# Calculated minimum direct gap and ionisation energy for films with (11-20) faces

For each of 11 films with (11-20) faces, the following table gives the minimum direct gap and ionisation energy as calculated with PBEsol in Quantum ESPRESSO 7.5.

| crystal | crystal structure | film | minimum direct gap (eV) | ionisation energy (eV) |
|---|---|---|---|---|
| TiSiC2(11-20) | P6_3mc | 6.3 Å | 0.86 | 4.229 |
| Ga2AsN(11-20) | – | 7 Å, As at the surface | 0.62 | 4.971 |
| Ga4CdAs4S(11-20) | R3m | 6.0 Å | 0.64 | 5.163 |
| Zn4TeS3(11-20) | P3m1 | 9.8 Å | 1.68 | 5.292 |
| Al3In2AsP4(11-20) | R3m | 6.0 Å | 0.56 | 5.495 |
| InAlN2(11-20) | – | 7 Å, Al at the surface | 1.15 | 5.540 |
| MgO(11-20) | wurtzite | 8.3 Å | 3.10 | 5.668 |
| InAgGe2O6(11-20) | R-3 | 5.2 Å | 1.08 | 5.720 |
| CdZnS2(11-20) | R3m | 9.9 Å | 1.86 | 5.963 |
| MgZn2CdS4(11-20) | R3m | 7.8 Å | 2.36 | 6.127 |
| Li2TaSbO6(11-20) | R-3 | 5.2 Å | 2.63 | 6.686 |

With 6.686 eV, Li2TaSbO6(11-20) shows the highest ionisation energy in the table, while the lowest ionisation energy, 4.229 eV, belongs to TiSiC2(11-20). There is a general tendency for the minimum direct gap to be larger where the ionisation energy is higher.

This does not hold for Al3In2AsP4(11-20) compared with TiSiC2(11-20). With a higher ionisation energy, 5.495 eV versus 4.229 eV, Al3In2AsP4(11-20) nonetheless has a smaller minimum direct gap, 0.56 eV versus 0.86 eV. Splitting the table into the 3 crystals that contain oxygen and the rest gives mean values of ionisation energy of 6.025 eV and 5.348 eV, respectively. Close agreement in ionisation energy between MgO(11-20) (5.668 eV) and InAgGe2O6(11-20) (5.720 eV) is not matched by their minimum direct gap, which is 3.10 eV and 1.08 eV.